Computed electron affinity, ionisation energy and band gap for films that contain oxygen

We calculated the electron affinity, ionisation energy and band gap of 6 films that contain oxygen using AM05 as implemented in SIESTA, and the results are collected in the following table. Structural relaxation preceded these calculations and was done with HSE06.

```
crystal        crystal structure    film  electron affinity (eV)  ionisation energy (eV)  band gap (eV)
AlAgO2(10-10)           P6_3/mmc   5.0 Å                    3.86                    5.16           1.29
CaMoO4(101)               I4_1/a   4.7 Å                    2.41                    6.83           4.42
GeO2(10-11)               P3_121  10.3 Å                    6.38                    7.30           0.92
YVO4(101)                 I4_1/a   4.6 Å                    3.16                    6.65           3.49
Sr3SiO(001)                 Pnma   3.5 Å                    1.00                    1.32           0.32
LaZnPO(101)               P4/nmm   7.3 Å                    1.62                    2.85           1.23
```

Among the crystals in the table, GeO2(10-11) has the highest ionisation energy (7.30 eV), whereas Sr3SiO(001) has the lowest (1.32 eV). Across the table, the ionisation energy generally follows the electron affinity: where the electron affinity is larger, the ionisation energy is usually higher too. For AlAgO2(10-10) and CaMoO4(101) the tendency does not hold. With 3.86 eV, the electron affinity of AlAgO2(10-10) is larger than the 2.41 eV of CaMoO4(101), yet its ionisation energy, 5.16 eV, is lower than 6.83 eV.